Calculated volume per atom and density of crystals of space group R-3m that contain carbon

Calculations with SevenNet-l3i5 in SevenNet give the volume per atom and density of the 11 crystals of space group R-3m that contain carbon listed in the table below. One column stands apart: the mean atomic mass is fixed by the formula and is not a result of the calculations.

| crystal | mean atomic mass (u) | volume per atom (Å³) | density (g/cm³) |
|---|---|---|---|
| Al2CS | 24.5 | 12.6 | 3.2 |
| Sc2CO | 29.5 | 12.1 | 4.0 |
| Ti2SiC | 34.0 | 13.0 | 4.3 |
| TiNbC2 | 41.2 | 10.8 | 6.3 |
| NbVC2 | 42.0 | 10.3 | 6.8 |
| ZrNbC2 | 52.0 | 12.2 | 7.1 |
| Hf2Ti3CN4 | 56.9 | 10.6 | 8.9 |
| TiTaC2 | 63.2 | 10.7 | 9.8 |
| HfNbC2 | 73.9 | 11.9 | 10.3 |
| Ta5Al2C3 | 99.5 | 13.9 | 11.9 |
| Hf2Ta2NbC5 | 87.2 | 11.8 | 12.3 |

As a broad tendency, the crystals with the higher mean atomic mass are also those with the higher density, but the tendency admits exceptions. Compare Ta5Al2C3 with Hf2Ta2NbC5. The mean atomic mass is 99.5 u for Ta5Al2C3 and 87.2 u for Hf2Ta2NbC5, so that of Ta5Al2C3 is higher. Even so, the density of Ta5Al2C3, 11.9 g/cm³, is lower than that of Hf2Ta2NbC5, 12.3 g/cm³. Comparing Ta5Al2C3 with Hf2Ta2NbC5, the lower density of Ta5Al2C3 despite its heavier atoms follows entirely from its larger volume per atom, 13.9 Å³ against 11.8 Å³. Mean atomic mass divided by volume per atom gives the density, and here the denominator dominates. Of all the crystals in the table, Hf2Ta2NbC5 has the highest density, 12.3 g/cm³, and Al2CS the lowest, 3.2 g/cm³. The 3 crystals that contain tantalum have a mean density of 11.3 g/cm³, the others one of 6.4 g/cm³. Along the series TiNbC2 6.3 g/cm³, ZrNbC2 7.1 g/cm³, HfNbC2 10.3 g/cm³, in which a single element moves down its group, the density goes up with every step.